What follows are the calculated minimum direct gaps of 8 crystals of three elements. The method was PBEsol+SOC, and the program was VASP 6.6.1. The geometries used here were relaxed in advance with PBE. Unlike the other columns, the mean atomic mass is not a calculated value. It is read off the formula.

<table>
<tr><th>crystal</th><th>structure</th><th>minimum direct gap (eV)</th><th>mean atomic mass (u)</th></tr>
<tr><td>Al3InSb4</td><td>R3m</td><td>0.31</td><td>85.35</td></tr>
<tr><td>Cd2SeS</td><td>P3m1</td><td>0.47</td><td>83.96</td></tr>
<tr><td>Pb2SeS</td><td>P3m1</td><td>0.53</td><td>131.36</td></tr>
<tr><td>Mg2AsI</td><td>R3m</td><td>0.54</td><td>62.61</td></tr>
<tr><td>Mg2AsF</td><td>R3m</td><td>0.83</td><td>35.63</td></tr>
<tr><td>Zn2SeS</td><td>P3m1</td><td>1.17</td><td>60.45</td></tr>
<tr><td>Mg2SeS</td><td>P3m1</td><td>2.50</td><td>39.91</td></tr>
<tr><td>LaAlO3</td><td>cubic perovskite</td><td>3.45</td><td>42.78</td></tr>
</table>

Of all the crystals here, LaAlO3 has the largest minimum direct gap, at 3.45 eV. Al3InSb4 has the smallest, at 0.31 eV. Look down the table, and a pattern appears. A larger minimum direct gap generally goes with a lower mean atomic mass. Compare LaAlO3 with Mg2AsF. The minimum direct gap is 3.45 eV for LaAlO3 and 0.83 eV for Mg2AsF. The mean atomic mass is 42.78 u for LaAlO3 and 35.63 u for Mg2AsF. So LaAlO3 has the larger minimum direct gap but the higher mean atomic mass.